The table lists distance to the site's neighbours and change in volume per atom for 14 point defects in crystals that contain selenium. All values were calculated with Stillinger-Weber in LAMMPS 22 Jul 2025.

```
crystal     crystal structure                      defect  mean distance to neighbours (Å)  change in volume (%)
Zn2TeSe                 P-4m2   S-doped, cell of 32 atoms                            2.401                -2.086
Cd2TeSe                   R3m  Zn-doped, cell of 28 atoms                            2.595                -1.371
Hg2TeSe                   R3m  Zn-doped, cell of 28 atoms                            2.595                -1.306
Cd4Se3S                   R3m  Zn-doped, cell of 32 atoms                            2.464                -1.302
CdSe                 wurtzite  Zn-doped, cell of 36 atoms                            2.502                -1.055
ZnSe                 wurtzite   S-doped, cell of 36 atoms                            2.377                -0.728
Hg2SeS                   P3m1  Cd-doped, cell of 36 atoms                            2.548                -0.121
Cd4TeSe2S                P3m1  Hg-doped, cell of 32 atoms                            2.613                 0.098
Zn5Te4Se                  R3m  Hg-doped, cell of 40 atoms                            2.733                 0.905
Zn4Te2SeS                P3m1  Cd-doped, cell of 32 atoms                            2.620                 1.010
Zn3SeS2                  Imm2  Cd-doped, cell of 30 atoms                            2.523                 1.291
ZnCdSe2                  P3m1  Te-doped, cell of 32 atoms                            2.663                 1.452
CdHgSeS                   R3m  Te-doped, cell of 28 atoms                            2.734                 1.484
Cd4Hg2SeS5                 Cm  Te-doped, cell of 36 atoms                            2.724                 1.755
```

Where the change in volume per atom is larger, the distance to the site's neighbours is mostly larger too. The tendency does not hold for S-doped ZnSe and Zn-doped Cd2TeSe. Here S-doped ZnSe has the larger change in volume per atom, -0.728 % against -1.371 %, but a smaller distance to the site's neighbours, 2.377 Å against 2.595 Å. The largest distance to the site's neighbours is found for Te-doped CdHgSeS, with 2.734 Å. The smallest is found for S-doped ZnSe, with 2.377 Å.